## Status of the maximum gap near the Fermi level and maximum atomic spin moment calculations for point defects in crystals that contain oxygen

The table below lists the maximum gap near the Fermi level and maximum atomic spin moment I have calculated so far for 7 point defects in crystals that contain oxygen, using PBEsol in FLEUR. All structures were relaxed beforehand with r2SCAN, and I kept them fixed for the calculations reported here.

| crystal | crystal structure | defect | max. gap near the Fermi level (eV) | max. spin moment of an atom (μB) |
|---|---|---|---|---|
| Mg3ZnO4 | Cmmm | Zn vacancy, cell of 31 atoms | 3.607 | 0.2 |
| Li2O | R-3m | 12.5% N, +2% biaxial strain in the (111) plane | 3.551 | 0.6 |
| ZrO2 | Pca2_1 | 25% Ca | 3.309 | 0.5 |
| SrO | rock salt | Sr interstitial, cell of 33 atoms | 3.212 | 0.0 |
| Y2O3 | P-3m1 | 5.56% N | 2.957 | 0.7 |
| Ba2ZrSnO6 | P4/mmm | 8.33% N | 2.421 | 0.6 |
| In2CdO4 | spinel | Cd vacancy, cell of 27 atoms | 0.903 | 0.4 |

Knowing the maximum gap near the Fermi level of a crystal here tells me little about its maximum atomic spin moment. I compared the Zn vacancy in Mg3ZnO4 and Li2O with 12.5% N, whose maximum gap near the Fermi level is almost the same at 3.607 eV and 3.551 eV. Their maximum atomic spin moment, however, is clearly different, 0.2 μB for the first and 0.6 μB for the second.